**Calculated maximum shift of a host atom and maximum gap near the Fermi level across point defects in crystals that contain selenium**

Below are 15 point defects in crystals that contain selenium. For each one the table gives the maximum shift of a host atom and maximum gap near the Fermi level, as calculated with PBEsol in GPAW.

| crystal | crystal structure | defect | max. shift of a host atom (Å) | max. gap near the Fermi level (eV) |
|---|---|---|---|---|
| In2SeS | – | S-on-Se antisite, sheet, cell of 36 atoms | 0.03 | 1.8 |
| B6SeC3S2 | – | Se-on-S antisite, sheet, cell of 36 atoms | 0.04 | 0.9 |
| ZnSe2 | Pa-3 | Zn vacancy, cell of 23 atoms | 0.06 | 0.7 |
| Bi3SbTe4SeS | – | Sb-on-Bi antisite (next to 1 Se and 5 Te), sheet, cell of 20 atoms | 0.08 | 0.8 |
| Pb2SeS | R-3m | Se vacancy, cell of 27 atoms | 0.09 | 0.4 |
| ZnSe | zinc blende | Zn interstitial, cell of 33 atoms | 0.10 | 0.6 |
| BeSe | zinc blende | Se vacancy, cell of 53 atoms | 0.17 | 2.0 |
| NaInSe2 | R-3m | Na-on-In antisite, cell of 28 atoms | 0.18 | 1.3 |
| BiSbTe2Se | – | Te vacancy (next to 2 Bi and 1 Sb), sheet, cell of 19 atoms | 0.29 | 0.5 |
| Al2CdSe4 | I-4 | Cd interstitial, cell of 36 atoms | 0.34 | 1.9 |
| Ga2Se3 | Cc | Se vacancy (site 2 of 3), cell of 29 atoms | 0.55 | 1.2 |
| InBiSe3 | – | In vacancy, sheet, cell of 19 atoms | 0.87 | 0.8 |
| Ga2TeSe | – | Te-on-Ga antisite (next to 1 Ga and 3 Te), sheet, cell of 36 atoms | 0.91 | 0.3 |
| Al2Se3 | Cc | Se vacancy (site 3 of 3), cell of 29 atoms | 1.19 | 1.9 |
| Al2GaInSe6 | Pm | Ga interstitial, cell of 31 atoms | 1.28 | 0.5 |

For these crystals, maximum shift of a host atom and maximum gap near the Fermi level do not follow each other in any clear way. The largest maximum shift of a host atom in the table belongs to the Ga interstitial in Al2GaInSe6 (1.28 Å). The smallest maximum shift of a host atom belongs to the S-on-Se antisite in In2SeS (0.03 Å).